### Results for crystals of space group P3m1: c-axis Drude plasma energy, density of states near the Fermi level and c-axis product of resistivity and mean free path

The table lists c-axis Drude plasma energy, density of states near the Fermi level and c-axis product of resistivity and mean free path for 12 crystals of space group P3m1. We compute all values with PBE in VASP.

```
crystal	c-axis Drude plasma energy (eV)	DOS within 0.2 eV of the Fermi level (states/eV per atom)	c-axis product of resistivity and mean free path (×10⁻¹⁶ Ω m²)
CdAg2Au	7.882	0.30	11.0
CrMoC	6.043	0.67	6.4
HfTi2CN2	5.165	0.37	11.8
NiAuSnBi	4.901	0.51	15.8
HfNbWC3	4.805	0.36	12.7
NiPdGe	4.563	0.51	11.6
NiAg2Pt	4.561	0.99	15.9
TaWGe	4.417	0.56	12.9
ZrWGe	3.289	0.54	26.0
AlPtIr	3.027	0.37	36.1
Al3PN2	2.028	0.11	67.6
Ta2NbCN2	1.389	0.41	105.2
```

The density of states near the Fermi level spans from 0.11 states/eV per atom for Al3PN2 to 0.99 states/eV per atom for NiAg2Pt. For this set, knowing the density of states near the Fermi level tells us little about the c-axis product of resistivity and mean free path. Averaged over the 3 crystals that contain nickel, the density of states near the Fermi level is 0.67 states/eV per atom, against 0.41 states/eV per atom for the rest.